## Computed density of states near the Fermi level, distance to the site's neighbours and change in volume per atom in point defects in crystals that contain zirconium

For 6 point defects in crystals that contain zirconium, the density of states near the Fermi level, distance to the site's neighbours and change in volume per atom were calculated with PBEsol, using VASP 6.6.1. The values are collected below.

<table>
<tr><th>crystal</th><th>crystal structure</th><th>defect</th><th>DOS within 0.4 eV of the Fermi level (states/eV per atom)</th><th>mean distance to neighbours (Å)</th><th>change in volume (%)</th></tr>
<tr><td>ZrHf2C3</td><td>P2/m</td><td>8.33% B</td><td>0.2</td><td>2.354</td><td>0.84</td></tr>
<tr><td>ZrAl3</td><td>I4/mmm</td><td>10% Ta</td><td>0.3</td><td>2.858</td><td>-0.95</td></tr>
<tr><td>ZrHfN2</td><td>C2/m</td><td>6.25% C</td><td>0.3</td><td>2.253</td><td>0.53</td></tr>
<tr><td>Zr2InC</td><td>P6_3/mmc</td><td>25% Al</td><td>0.4</td><td>3.180</td><td>-1.31</td></tr>
<tr><td>Zr4Al2CN</td><td>P-3m1</td><td>H-doped, cell of 32 atoms</td><td>0.5</td><td>2.353</td><td>-0.70</td></tr>
<tr><td>Zr2Fe</td><td>I4/mcm</td><td>Co-doped, cell of 24 atoms</td><td>1.1</td><td>2.706</td><td>0.00</td></tr>
</table>

The change in volume per atom and the distance to the site's neighbours tend to run against each other. A larger change in volume per atom usually comes with a smaller distance to the site's neighbours. This does not hold for ZrHf2C3 with 8.33% B against ZrHfN2 with 6.25% C. With 0.84 % its change in volume per atom is larger than the 0.53 % of ZrHfN2 with 6.25% C, but its distance to the site's neighbours is larger: 2.354 Å compared with 2.253 Å. No crystal here has a distance to the site's neighbours above that of Zr2InC with 25% Al, which is 3.180 Å, and none has one below that of ZrHfN2 with 6.25% C, which is 2.253 Å.